## Table: density, volume per atom and band gap of crystals that contain calcium

Values of density, volume per atom and band gap were calculated for 15 crystals that contain calcium using revPBE+D3(BJ) in CP2K and are tabulated here. Unlike the other columns, the mean atomic mass follows from the formula alone.

| crystal | structure | mean atomic mass (u) | density (g/cm³) | volume per atom (Å³) | band gap (eV) |
|---|---|---|---|---|---|
| Ca5ZnO6 | P2/m | 30 | 3.80 | 13.2 | 3.369 |
| Ca10ZnCdO12 | C2/m | 32 | 3.96 | 13.4 | 3.237 |
| KCaCO3F | P-6m2 | 23 | 2.55 | 14.7 | 4.702 |
| CaAlSiH | P3m1 | 24 | 2.46 | 16.2 | 0.284 |
| CaSeO4 | F-43m | 31 | 2.88 | 17.6 | 2.782 |
| CaSi2Ge2 | P-3m1 | 48 | 4.01 | 20.0 | 0.000 |
| CaAl2Ge2 | P-3m1 | 48 | 3.87 | 20.6 | 0.000 |
| Ca4SbPO | I4mm | 47 | 3.38 | 23.1 | 1.167 |
| CaGe2Sn2 | P-3m1 | 85 | 5.59 | 25.1 | 0.000 |
| BaCa2PbO | P4/mmm | 88 | 5.50 | 26.6 | 0.000 |
| Ba3Ca3GaBiO2 | P-4m2 | 84 | 5.13 | 27.3 | 0.000 |
| CaTl2Si2 | P4mm | 101 | 5.86 | 28.6 | 0.000 |
| CaBi2 | Cmcm | 153 | 8.64 | 29.4 | 0.000 |
| SrCa | Pmmn | 64 | 2.30 | 46.2 | 0.000 |
| SrCa | P4/mmm | 64 | 2.28 | 46.5 | 0.000 |

Ranked by volume per atom, the crystals largely fall in the reverse order in band gap, but the match is not exact. The tendency does not hold for Ca4SbPO and CaSi2Ge2. Although Ca4SbPO has a larger volume per atom (23.1 Å³ against 20.0 Å³), its band gap is larger (1.167 eV against 0.000 eV). Of the crystals listed, 7 contain oxygen. Their mean volume per atom is 19.4 Å³, while the others average 29.1 Å³. Measured band gaps are usually larger than those calculated with revPBE+D3(BJ).